For 11 crystals of the Cu3Au type, the Drude plasma energy and lattice parameter a were calculated with PBEsol using VASP, and the results are given in the table.

```
crystal  Drude plasma energy (eV)  a (Å)
YTl3                        6.404   4.68
AlIn3                      11.020   4.55
ZrAl3                       6.704   4.07
PtMo3                       7.853   3.93
TaIr3                       5.379   3.89
TaRu3                       7.969   3.85
TaRh3                       5.615   3.85
VPd3                        4.152   3.84
GaFe3                       3.318   3.60
TaCo3                       4.431   3.59
Ni3Ge                       1.776   3.53
```

A broad positive relation between lattice parameter a and Drude plasma energy is seen: the crystals with a larger lattice parameter a mostly show a higher Drude plasma energy. Counter to the trend, YTl3 shows a Drude plasma energy of 6.404 eV, which is lower than the 7.969 eV found for TaRu3, even though YTl3 has the larger lattice parameter a (4.68 Å against 3.85 Å).

The Drude plasma energy of TaRu3 is 7.969 eV, that of VPd3 is 4.152 eV, although their lattice parameters a are close, at 3.85 Å and 3.84 Å. Along the series TaCo3 4.431 eV, TaRh3 5.615 eV, TaIr3 5.379 eV, in which one element is replaced by the next member of its group, the Drude plasma energy does not change monotonically.